Calculated volume per atom, maximum zone-centre phonon frequency without LO shift and formation energy for crystals of space group Pn-3m

The following table gives the volume per atom, maximum zone-centre phonon frequency without LO shift and formation energy for 8 crystals of space group Pn-3m. The values are results of PBE calculations run in VASP.

```
crystal,volume per atom (Å³),"max. phonon at Γ, no LO shift (cm⁻¹)",formation energy (eV/atom)
Hg2O,24.65,290.3,0.07
Cu2O,13.33,609.2,-0.42
Li2O,12.11,734.9,-1.60
In2O,22.61,258.5,-0.31
Ag2O,18.55,514.4,-0.12
In2S,47.42,106.5,0.32
Cu2S,20.33,416.9,-0.09
Na2O,21.50,419.1,-0.98
```

Among the entries, In2S has the highest formation energy, at 0.32 eV/atom, and Li2O has the lowest formation energy, at -1.60 eV/atom. The formation energy and the maximum zone-centre phonon frequency without LO shift show a broad tendency to run in opposite directions. Crystals with a higher formation energy mostly have a lower maximum zone-centre phonon frequency without LO shift. Against this tendency, Cu2S has a higher formation energy than In2O (-0.09 eV/atom and -0.31 eV/atom) but a higher maximum zone-centre phonon frequency without LO shift (416.9 cm⁻¹ and 258.5 cm⁻¹).